# Crystals that contain ruthenium: density and volume per atom

Calculations with PBEsol+D3 in GPAW 26.7.0 supplied the density and volume per atom for the 7 crystals that contain ruthenium listed here.

| crystal | structure | density (g/cm³) | volume per atom (Å³) |
|---|---|---|---|
| Ta3Ru | Fm-3m | 16.75 | 16.0 |
| RuSi | CsCl type | 8.83 | 12.1 |
| AlRu | CsCl type | 8.23 | 12.9 |
| NbRu | Cmmm | 10.80 | 14.9 |
| NbRu | CsCl type | 10.69 | 15.1 |
| TaRu | CsCl type | 15.43 | 15.2 |
| NbRu3 | Cu3Au type | 11.82 | 13.9 |

The spread in density is bounded by AlRu, at 8.23 g/cm³, and Ta3Ru, at 16.75 g/cm³. There is a general tendency for the volume per atom to be larger where the density is higher.

The tendency does not hold everywhere. For NbRu3, the density is 11.82 g/cm³, above the 10.69 g/cm³ of NbRu (CsCl type), but the volume per atom of NbRu3, 13.9 Å³, is smaller than that of NbRu (CsCl type), 15.1 Å³. Density follows from two quantities: the mean atomic mass and the volume per atom. Dividing the first, in u, by the second, in Å³, and multiplying by 1.6605 yields the density in g/cm³.